This table holds calculated volume per atom, density of states near the Fermi level and density for 13 crystals of two elements. The method was rVV10, and the program was Quantum ESPRESSO 7.5.

```
crystal     structure  volume per atom (Å³)  DOS within 0.2 eV of the Fermi level (states/eV per atom)  density (g/cm³)
WO2            rutile                 11.50                                                      0.277             10.4
NiSi2          I4/mcm                 12.80                                                      0.345              5.0
B3As               Cm                 12.90                                                      0.279              3.5
TaC          P6_3/mmc                 13.41                                                      0.431             12.0
AuO2             Cmcm                 13.51                                                      0.786              9.4
HfC          P6_3/mmc                 15.10                                                      0.086             10.5
MoS2           P6_3mc                 18.29                                                      0.438              4.8
Mg2Ni    antifluorite                 19.29                                                      0.396              3.1
InP         rock salt                 21.77                                                      0.576              5.6
CdHg2          I4/mmm                 25.62                                                      0.296             11.1
InSe        rock salt                 26.41                                                      0.532              6.1
InTe        rock salt                 31.47                                                      0.520              6.4
GeTe      zinc blende                 38.88                                                      0.231              4.3
```

Plotted against the density of states near the Fermi level, the volume per atom shows no clear pattern. Of all entries, AuO2 shows the highest density of states near the Fermi level, 0.786 states/eV per atom. At the other end is HfC, with 0.086 states/eV per atom.